Table of net spin moment per atom, volume per atom and band gap for crystals that contain bromine

The table lists the net spin moment per atom, volume per atom and band gap of 6 crystals that contain bromine, calculated with PBEsol in VASP.

\begin{tabular}{lrrr}
\hline
crystal & net moment per atom (μB) & volume per atom (Å³) & band gap (eV) \\
\hline
CrCoBr4 (Cmmm) & 0.167 & 22.357 & 0.0 \\
CsCrBr3 (C2/m) & 0.800 & 30.562 & 0.0 \\
KCrBr3 (cubic perovskite) & 0.800 & 27.641 & 0.0 \\
Rb3CrBr6 (I4/mmm) & 0.300 & 38.926 & 1.3 \\
KTiPBr (R3m) & 0.250 & 23.450 & 0.0 \\
Ba2Fe4P3Br3 (Amm2) & 0.869 & 22.080 & 0.0 \\
\hline
\end{tabular}

Rb3CrBr6 has the largest volume per atom in the table (38.926 Å³), and Ba2Fe4P3Br3 has the smallest (22.080 Å³). Where the band gap is larger, the volume per atom is mostly larger as well. PBEsol usually gives band gaps below the measured values.